Mean nearest-neighbour distance, band gap and maximum atomic spin moment in a set of crystals of space group I-42m that contain oxygen

The table lists 6 crystals of space group I-42m that contain oxygen with their mean nearest-neighbour distance, band gap and maximum atomic spin moment. All values were calculated with LDA in VASP.

```
crystal    mean nearest-neighbour distance (Å)  band gap (eV)  max. spin moment of an atom (μB)
BaEuTi2O6                               2.0847          0.000                              6.45
CaRu2PbO6                               2.0371          0.000                              0.16
EuTi2PbO6                               2.0634          0.000                              6.43
Fe2SiO4                                 1.7321          0.000                              3.48
Mn2SiO4                                 1.7450          0.790                              4.38
Co2SiO4                                 1.7155          0.000                              2.50
```

Compare the maximum atomic spin moment with the mean nearest-neighbour distance. In most cases the crystal whose maximum atomic spin moment is larger also has the larger mean nearest-neighbour distance. Fe2SiO4 and CaRu2PbO6 break the pattern. With 3.48 μB against 0.16 μB, Fe2SiO4 has the larger maximum atomic spin moment. Its mean nearest-neighbour distance of 1.7321 Å is smaller than the 2.0371 Å of CaRu2PbO6. Of all the crystals here, BaEuTi2O6 has the largest mean nearest-neighbour distance: 2.0847 Å. At the other end sits Co2SiO4, with 1.7155 Å.